# Table of calculated Grüneisen parameter and lattice parameter c for crystals of space group P-4m2 that contain antimony

The following table contains 7 crystals of space group P-4m2 that contain antimony. For each, the Grüneisen parameter and lattice parameter c were computed with PBEsol in Quantum ESPRESSO 7.5.

<table>
<tr><th>crystal</th><th>Grüneisen parameter at 300 K</th><th>c (Å)</th></tr>
<tr><td>In2SbAs</td><td>0.60</td><td>6.3003</td></tr>
<tr><td>Ga2SbP</td><td>0.74</td><td>5.7916</td></tr>
<tr><td>InAlSb2</td><td>0.53</td><td>6.3221</td></tr>
<tr><td>B2SbP</td><td>0.81</td><td>4.9123</td></tr>
<tr><td>Al2SbAs</td><td>0.53</td><td>5.9217</td></tr>
<tr><td>GaInSb2</td><td>0.66</td><td>6.3273</td></tr>
<tr><td>Ga2SbAs</td><td>0.75</td><td>5.8892</td></tr>
</table>

A larger lattice parameter c mostly goes together with a smaller Grüneisen parameter in this table. The tendency does not hold for GaInSb2 and Al2SbAs: with 6.3273 Å the lattice parameter c of GaInSb2 is larger than the 5.9217 Å of Al2SbAs, while the Grüneisen parameter of GaInSb2, 0.66, is larger than that of Al2SbAs, 0.53. Averaged over the 3 crystals that contain indium, the Grüneisen parameter is 0.60. For the others, the average is 0.71.